Computed lattice parameters a for crystals with the rutile structure

For 6 crystals with the rutile structure, the lattice parameters a given below were obtained from LDA calculations carried out in the unnamed code. The mean atomic mass is not a result of the calculations but follows directly from the chemical formula.

| crystal | a (Å) | mean atomic mass (u) |
|---|---|---|
| SiO2 | 4.16 | 20 |
| SnO2 | 4.72 | 50 |
| MgC2 | 3.88 | 16 |
| NiF2 | 4.54 | 32 |
| RuO2 | 4.43 | 44 |
| TiO2 | 4.55 | 27 |

A larger lattice parameter a is, for most entries, accompanied by a higher mean atomic mass. The trend does not hold for TiO2 and RuO2. Although the lattice parameter a of TiO2, 4.55 Å, is larger than that of RuO2, 4.43 Å, the mean atomic mass of TiO2 (27 u) is lower than that of RuO2 (44 u). The largest lattice parameter a in the table belongs to SnO2 (4.72 Å), the smallest lattice parameter a to MgC2 (3.88 Å).